For 13 crystals that contain tungsten, the shear modulus and elastic constant C33 were calculated at the SevenNet-0 level using SevenNet. The results are collected in the following table.

| crystal | shear modulus (GPa) | C33 (GPa) |
|---|---|---|
| VWC2 (P-6m2) | 117 | 746.0 |
| W3MoO12 (P4/mmm) | 112 | 570.6 |
| WN (WC type) | 96 | 783.2 |
| TiWC (P3m1) | 94 | 392.4 |
| Fe8ReW3 (P3m1) | 80 | 407.4 |
| Nb2W2C3 (I4/mmm) | 77 | 443.4 |
| Co6WMo (P-6m2) | 73 | 380.4 |
| WSi2 (I4/mmm) | 65 | 440.4 |
| Hf3WO8 (P-4m2) | 50 | 205.0 |
| TaW2Mo (P4/mmm) | 49 | 335.6 |
| TaNbW2 (P4/mmm) | 44 | 307.6 |
| WSiC2 (P3m1) | 32 | 405.6 |
| WMo6 (R-3) | 11 | 266.3 |

- As a rule, though not without exception, a crystal with a higher shear modulus also has a higher elastic constant C33.
- An exception: TiWC has a higher shear modulus than WSi2 (94 GPa and 65 GPa), but the elastic constant C33 of TiWC, 392.4 GPa, is lower than that of WSi2, 440.4 GPa.
- The shear modulus ranges from 11 GPa for WMo6 to 117 GPa for VWC2.